## Calculated shear modulus, transverse speed of sound, volume per atom and band gap of crystals of four elements

We look at 9 crystals of four elements in this table. The columns hold the shear modulus, transverse speed of sound, volume per atom and band gap. Every value was calculated with VASP 6.6.1 using r2SCAN+rVV10.

```
crystal            shear modulus (GPa)  transverse speed of sound (km/s)  volume per atom (Å³)  band gap (eV)
CdHgSeS (Pmm2)                      14                             1.450                 27.12            0.3
In4AsPN2 (P-42m)                    35                             2.409                 20.61            0.0
Ba2NiMoO6 (Fm-3m)                   80                             3.443                 12.90            2.1
BaScO2F (P4/mmm)                    82                             3.904                 14.36            3.6
BaGaO2F (P4/mmm)                    89                             3.649                 12.78            1.7
YAlIn2N4 (P2/m)                    107                             3.941                 12.12            0.8
BaSrTi2O6 (Fm-3m)                  123                             4.677                 12.30            2.2
Sc2GaInN4 (Cmmm)                   135                             4.711                 11.26            1.0
YSc2AlN4 (P2/m)                    140                             5.457                 11.55            0.7
```

Start with the extremes. YSc2AlN4 has the highest shear modulus in the table, at 140 GPa. CdHgSeS has the lowest, at 14 GPa. The transverse speed of sound and the shear modulus tend to rise together in this table. A crystal with a higher transverse speed of sound will most often have a higher shear modulus. A few may break the pattern.

Not every pair follows the trend. For BaScO2F the transverse speed of sound is 3.904 km/s and the shear modulus is 82 GPa. For BaGaO2F they are 3.649 km/s and 89 GPa. So BaScO2F has the higher transverse speed of sound, but its shear modulus is lower. Look at the 3 crystals that contain scandium. On average their shear modulus is 119 GPa. For all the others it is 75 GPa.